## Data set: work function, maximum atomic spin moment and mean nearest-neighbour distance of films with (001) faces

Each row of the table corresponds to one of 7 films with (001) faces and gives its work function, maximum atomic spin moment and mean nearest-neighbour distance. The values were calculated with PBE using GPAW.

| crystal | crystal structure | film | work function (eV) | max. spin moment of an atom (μB) | mean nearest-neighbour distance (Å) |
|---|---|---|---|---|---|
| MnP(001) | – | 9 Å, P at the surface | 4.941 | 2.32 | 2.2816 |
| Ni(001) | fcc | 5.3 Å | 4.900 | 0.79 | 2.4518 |
| Co(001) | – | 12 Å, Co at the surface | 4.636 | 1.88 | 2.4662 |
| KMnS2(001) | C2/c | 7.3 Å | 4.514 | 2.93 | 2.4584 |
| Mn3P2Te(001) | – | 9 Å, Te at the surface | 4.271 | 2.45 | 2.3404 |
| Fe(001) | – | 7 Å, Fe at the surface | 3.849 | 2.92 | 2.4533 |
| VF2(001) | rutile | 6.6 Å | 2.589 | 2.64 | 2.0274 |

The mean nearest-neighbour distance ranges from 2.0274 Å for VF2(001) up to 2.4662 Å for Co(001). There is no evident connection between the work function and the mean nearest-neighbour distance of the crystals listed here.